This entry collects the formation energy, density of states near the Fermi level and mean nearest-neighbour distance of 10 crystals of space group P6_3/mmc. The values are results of r2SCAN+rVV10 calculations performed with the unnamed plane-wave code.

| crystal | formation energy (eV/atom) | DOS within 0.2 eV of the Fermi level (states/eV per atom) | mean nearest-neighbour distance (Å) |
|---|---|---|---|
| V2InN | -0.745 | 0.7 | 2.2233 |
| NiSe2 | -0.153 | 0.5 | 2.3954 |
| Al3Co | -0.369 | 0.2 | 2.4118 |
| Mn3Ir | 0.120 | 1.0 | 2.4293 |
| Hf2InN | -1.189 | 0.3 | 2.4462 |
| TaS2 | -1.278 | 0.7 | 2.4684 |
| Zr2InN | -1.277 | 0.4 | 2.4799 |
| Al3Rh | -0.681 | 0.2 | 2.4976 |
| Al3Pt | -0.502 | 0.4 | 2.5063 |
| ReTe2 | 0.177 | 0.7 | 2.6869 |

The values of formation energy lie between -1.278 eV/atom, found for TaS2, and 0.177 eV/atom, found for ReTe2. Within this set of crystals, the density of states near the Fermi level shows no evident dependence on the formation energy. Taking separately the 3 crystals that contain indium, one obtains a mean formation energy of -1.070 eV/atom. The remaining crystals give -0.384 eV/atom.